**Calculated maximum zone-centre phonon frequency without LO shift and density for crystals of space group I4/mmm that contain nitrogen**

The following 7 crystals of space group I4/mmm that contain nitrogen were calculated with r2SCAN in the unnamed plane-wave code, and the table reports their maximum zone-centre phonon frequency without LO shift and density.

```
crystal,"max. phonon at Γ, no LO shift (cm⁻¹)",density (g/cm³)
Sc4AlN5,792.30,4.23
Sc2AlN3,737.71,4.19
Sc4GaN5,723.88,4.80
YSc4N5,664.52,4.65
Ti2MoCN2,625.44,6.54
Th2SeN2,567.74,9.21
Sc3InN4,531.95,5.42
```

Of all entries, Th2SeN2 shows the highest density (9.21 g/cm³). At the other end stands Sc2AlN3, with 4.19 g/cm³. Taken as a whole, the entries with a higher density show a lower maximum zone-centre phonon frequency without LO shift in most cases. A case that does not fit is the comparison of Sc4AlN5 (density 4.23 g/cm³, maximum zone-centre phonon frequency without LO shift 792.30 cm⁻¹) with Sc2AlN3 (density 4.19 g/cm³, maximum zone-centre phonon frequency without LO shift 737.71 cm⁻¹), where the higher density is accompanied by a higher maximum zone-centre phonon frequency without LO shift.